For 13 crystals of three elements we computed the density and effective electron mass with LDA in SIESTA, and the results are collected in the table. The mean atomic mass is not a calculated property here. It is taken straight from the composition given by the formula.

| crystal | mean atomic mass (u) | density (g/cm³) | electron mass (mₑ) |
|---|---|---|---|
| ZnSO4 (F-43m) | 26.91 | 2.3 | 0.504 |
| BaNa2S2 (P-3m1) | 49.49 | 3.2 | 0.281 |
| GaAl3As4 (P-43m) | 56.29 | 4.1 | 0.140 |
| LiAgCl2 (R-3m) | 46.43 | 4.3 | 0.356 |
| Al4GaSb5 (Imm2) | 78.65 | 4.6 | 0.161 |
| LiGe2N3 (Cmc2_1) | 32.37 | 4.9 | 0.317 |
| YNbO4 (Cmmm) | 40.97 | 5.3 | 0.793 |
| Ba3MgO4 (Pm-3m) | 62.54 | 5.6 | 0.244 |
| ZnSnO2 (P4mm) | 54.02 | 5.7 | 0.463 |
| In2CdTe4 (I-4) | 121.78 | 6.1 | 0.073 |
| HfTiO4 (I4_1md) | 48.39 | 7.3 | 1.120 |
| PbClF (P4/nmm) | 87.22 | 7.5 | 0.397 |
| BiTeF (P6_3mc) | 118.53 | 7.6 | 0.250 |

Among these crystals, In2CdTe4 has the smallest effective electron mass, 0.073 mₑ, while HfTiO4 has the largest effective electron mass, 1.120 mₑ. Most crystals with a higher mean atomic mass show a smaller effective electron mass, but this holds as a tendency rather than a rule. An example that breaks the trend is ZnSnO2, which has a higher mean atomic mass than LiGe2N3 (54.02 u and 32.37 u) but an effective electron mass that is larger (0.463 mₑ and 0.317 mₑ). We see the same kind of deviation for PbClF relative to BaNa2S2. Its mean atomic mass is higher (87.22 u, compared with 49.49 u for BaNa2S2), and still its effective electron mass is larger, at 0.397 mₑ as opposed to 0.281 mₑ.